The formation energy and mean nearest-neighbour distance reported here for 14 crystals of space group C222 are calculated values. They were obtained with SIESTA, using PBEsol. Unlike the other columns, the mean atomic mass is not obtained from the calculations but from the formula of each crystal.

```
crystal    formation energy (eV/atom)  mean nearest-neighbour distance (Å)  mean atomic mass (u)
Mg3Cu5                         0.0112                               2.5808                  48.8
CuAgSn8                        0.0078                               2.7946                 112.1
In8CdAu                       -0.0109                               2.8657                 122.8
CoAuSn8                       -0.0774                               2.7040                 120.6
Mg3Cu2Ag3                     -0.0887                               2.7243                  65.5
In6P5N                        -0.1361                               2.4159                  71.5
AuPtSn8                       -0.1867                               2.8194                 134.2
AuPdSn8                       -0.1903                               2.8127                 125.3
Ga6P5N                        -0.3718                               2.2196                  48.9
Ba2Si3Ge                      -0.5137                               2.6912                  71.9
NbMo2Si6                      -0.6002                               2.5444                  50.4
Al6P5N                        -0.6534                               2.2024                  27.6
ZrHfTa2O8                     -3.1479                               2.0332                  63.3
Hf3TiO8                       -3.5413                               2.0012                  59.3
```

Where the formation energy is higher, the mean nearest-neighbour distance is mostly larger too. This trend is not followed by Mg3Cu5 and AuPtSn8. For Mg3Cu5, the formation energy is 0.0112 eV/atom and the mean nearest-neighbour distance is 2.5808 Å, while for AuPtSn8 they are -0.1867 eV/atom and 2.8194 Å. Thus the formation energy of Mg3Cu5 is higher, but its mean nearest-neighbour distance is smaller. Along the series Al6P5N -0.6534 eV/atom, Ga6P5N -0.3718 eV/atom, In6P5N -0.1361 eV/atom, in which one element is replaced by the one below it in the same group, the formation energy increases at each step.